The Young's modulus, Debye temperature, static permittivity and refractive index of 7 crystals of space group C2 follow. They were calculated with the unnamed code, using PBEsol.

```
crystal       Young's modulus (GPa)  elastic Debye temperature (K)  static relative permittivity  long-wavelength refractive index
Al2Ga3InP6                    116.4                         422.68                         12.21                              3.15
Al4GaInAs2P4                  105.5                         403.09                         11.94                              3.11
MgGa2Te2Se2                    44.0                         205.19                         11.09                              2.86
Li2Al2Te3Se                    35.8                         203.90                          8.31                              2.47
Li2Al2TeSe3                    41.4                         237.98                          7.87                              2.34
Na2Al2SeS3                     30.2                         249.68                          8.05                              2.08
YScSi2O7                      167.1                         596.15                         10.19                              1.86
```

Of all entries, YScSi2O7 has the highest Debye temperature: 596.15 K. At the other end is Li2Al2Te3Se, with 203.90 K. There is a positive tendency. Where the Debye temperature is higher, the Young's modulus is mostly higher too.

Compare Na2Al2SeS3 and MgGa2Te2Se2. The Debye temperature of Na2Al2SeS3 is higher: 249.68 K against 205.19 K. But its Young's modulus is lower: 30.2 GPa against 44.0 GPa. Split the table. The 4 crystals that contain selenium average 224.19 K in Debye temperature. The others average 473.97 K.